Computed density and formation energy for crystals of space group P-6

We calculated the density and formation energy of 12 crystals of space group P-6 with PET-OMAD-S, using UPET, and collected the results in this table. No calculation is needed for the mean atomic mass, since the formula fixes it.

| crystal | density (g/cm³) | mean atomic mass (u) | formation energy (eV/atom) |
|---|---|---|---|
| Pt6SiGeSn | 16.5 | 154.4 | −0.454 |
| KY3TeSeS3 | 2.9 | 67.6 | −1.341 |
| Ta3B3N8 | 7.4 | 49.1 | −0.681 |
| TaPt6SiGe | 17.5 | 161.3 | −0.483 |
| Ca3Hg3AsP2 | 7.1 | 95.4 | −0.634 |
| Pd6Si2Ge | 10.0 | 85.3 | −0.720 |
| Si3Ge3N8 | 4.3 | 29.6 | −0.719 |
| Pt6SiGe2 | 16.6 | 149.3 | −0.469 |
| NaY3TeSeS3 | 2.9 | 65.8 | −1.347 |
| ZrPd12Si3Ge2 | 10.1 | 88.8 | −0.688 |
| Y3CuTeSeS3 | 3.4 | 70.3 | −1.207 |
| NbVN2 | 7.5 | 43.0 | −1.324 |

The density hardly tells Ta3B3N8 and NbVN2 apart (7.4 g/cm³ against 7.5 g/cm³). The formation energy does, with −0.681 eV/atom against −1.324 eV/atom. The density and the formation energy mostly move together, so a higher density usually means a higher formation energy.

Not every pair fits. The density of Pd6Si2Ge is higher than that of Ca3Hg3AsP2 (10.0 g/cm³ against 7.1 g/cm³), and still the formation energy of Pd6Si2Ge is lower (−0.720 eV/atom against −0.634 eV/atom). For the 3 crystals that contain platinum, the mean density comes to 16.9 g/cm³. The remaining crystals average 6.2 g/cm³.